This table holds density and elastic constant C44 for 14 crystals of space group P3m1, all calculated in UPET at the PET-MAD-S 1.6 level.

\begin{tabular}{lrr}
\hline
crystal & density (g/cm³) & C44 (GPa) \\
\hline
Al2InBSb4 & 4.963 & 25 \\
AlGa2In3As3N3 & 5.687 & 34 \\
Al2CuPt & 8.940 & 54 \\
Ge5Pb3 & 7.083 & 1 \\
CuPdSnSb & 8.651 & 40 \\
AlGa4InAs6 & 5.065 & 30 \\
AlBSbAs & 4.682 & 40 \\
YAl3In2N6 & 6.238 & 125 \\
AlGaIn2Sb4 & 5.266 & 19 \\
CuAuPd2Sn & 10.945 & 2 \\
Ta3NbC2 & 13.148 & 81 \\
AlGaIn4N6 & 6.342 & 57 \\
Ga2In4Sb3As3 & 5.533 & 23 \\
Hg6TeSe2S3 & 7.616 & 11 \\
\hline
\end{tabular}

No clear link between elastic constant C44 and density appears in these data. Averaged over the 7 crystals that contain indium, density is 5.585 g/cm³. Over the remaining crystals it is 8.724 g/cm³. Of all entries, Ta3NbC2 shows the highest density (13.148 g/cm³) and AlBSbAs the lowest (4.682 g/cm³).